### Calculated band gaps of crystals of four elements

This table brings together 10 crystals of four elements and reports their band gaps, which we compute with r2SCAN in GPAW. The structures we use had previously been relaxed with a different method, PBE+D3(BJ). We derive the mean atomic mass from the formula rather than from the calculations.

| crystal | mean atomic mass (u) | band gap (eV) |
|---|---|---|
| Ti2As3P2Cl3 (Cm) | 49 | 0.000 |
| Ga4TeSeS2 (P3m1) | 69 | 0.470 |
| NbMo3Se4S4 (P3m1) | 69 | 0.000 |
| GaInSeS (P-3m1) | 74 | 1.032 |
| TaMoSeS3 (P3m1) | 75 | 0.000 |
| ZrSnSe3S (P3m1) | 80 | 0.674 |
| PtSnSe2S2 (C2/m) | 89 | 0.000 |
| PtSnSe2S2 (P3m1) | 89 | 0.226 |
| W3MoSe4S4 (P-6m2) | 91 | 0.582 |
| ReMoTe3S (P3m1) | 116 | 0.000 |

The band gap and the mean atomic mass show no clear relation in this table.